Table of change in volume per atom, distance to the site's neighbours and density of states near the Fermi level: point defects in crystals that contain aluminium

For 18 point defects in crystals that contain aluminium I calculated the change in volume per atom, distance to the site's neighbours and density of states near the Fermi level with PBEsol, using the unnamed plane-wave code. The results are in the table.

| crystal | crystal structure | defect | change in volume (%) | mean distance to neighbours (Å) | DOS within 0.4 eV of the Fermi level (states/eV per atom) |
|---|---|---|---|---|---|
| Ti6AlSiC4 | P-6m2 | B-doped, cell of 48 atoms | 0.62 | 2.1640 | 0.31 |
| Ti4NbAl2C3 | R3m | B-doped, cell of 40 atoms | 0.62 | 2.1810 | 0.35 |
| Zr3Al4C6 | R-3m | 4.17% P | 1.72 | 2.4689 | 0.15 |
| AlNi | CsCl type | 3.12% Ga | 0.09 | 2.4781 | 0.47 |
| Al2CoAg | P4/mmm | Zn-doped, cell of 32 atoms | -0.15 | 2.5044 | 0.38 |
| Al3Ni2 | P-3m1 | Fe-doped, cell of 45 atoms | 0.06 | 2.5084 | 0.34 |
| AlCoCuRu | I-4m2 | Fe-doped, cell of 32 atoms | -0.44 | 2.5688 | 1.02 |
| AlP | NiAs type | 2.78% Si | 0.32 | 2.5865 | 0.21 |
| Al4NiPt3 | R3 | Li-doped, cell of 32 atoms | 0.81 | 2.6576 | 0.16 |
| Al6NiPt3 | P3m1 | Pd-doped, cell of 30 atoms | -0.06 | 2.6832 | 0.22 |
| Ti3Mn8Al | P3m1 | V-doped, cell of 36 atoms | -0.55 | 2.7439 | 1.15 |
| AlPt3 | Cu3Au type | Ge-doped, cell of 32 atoms | 0.35 | 2.7613 | 0.55 |
| Al8NiCuMo2 | P4/mmm | Si-doped, cell of 24 atoms | -0.86 | 2.7686 | 0.20 |
| Ti3Al8W | Amm2 | V-doped, cell of 36 atoms | -0.71 | 2.7778 | 0.54 |
| Al10WMo | P312 | Ga-doped, cell of 48 atoms | 0.02 | 2.7853 | 0.19 |
| Al2Cu | I4/mcm | 6.25% Ni | -2.07 | 2.8553 | 0.36 |
| Ti2AlN | P6_3/mmc | Co-doped, cell of 32 atoms | -1.16 | 2.8559 | 0.49 |
| YAlRu3Si | P-6m2 | Lu-doped, cell of 36 atoms | -0.24 | 3.2914 | 0.92 |

Sorting by change in volume per atom roughly reverses the order by distance to the site's neighbours, since larger changes in volume per atom tend to come with smaller distances to the site's neighbours. One pair that does not fit is Ge-doped AlPt3 (change in volume per atom 0.35 %, distance to the site's neighbours 2.7613 Å) and Zn-doped Al2CoAg (change in volume per atom -0.15 %, distance to the site's neighbours 2.5044 Å). The change in volume per atom of Ge-doped AlPt3 is larger, and still its distance to the site's neighbours is larger. Li-doped Al4NiPt3 and AlNi with 3.12% Ga also go against the trend: Li-doped Al4NiPt3 has the larger change in volume per atom (0.81 % against 0.09 %), yet its distance to the site's neighbours is larger, 2.6576 Å against 2.4781 Å for AlNi with 3.12% Ga. Among the entries, 3 crystals contain carbon. Their mean change in volume per atom is 0.99 %, while the others average -0.31 %. Zr3Al4C6 with 4.17% P has the largest change in volume per atom in the table, 1.72 %, and Al2Cu with 6.25% Ni has the smallest change in volume per atom, -2.07 %.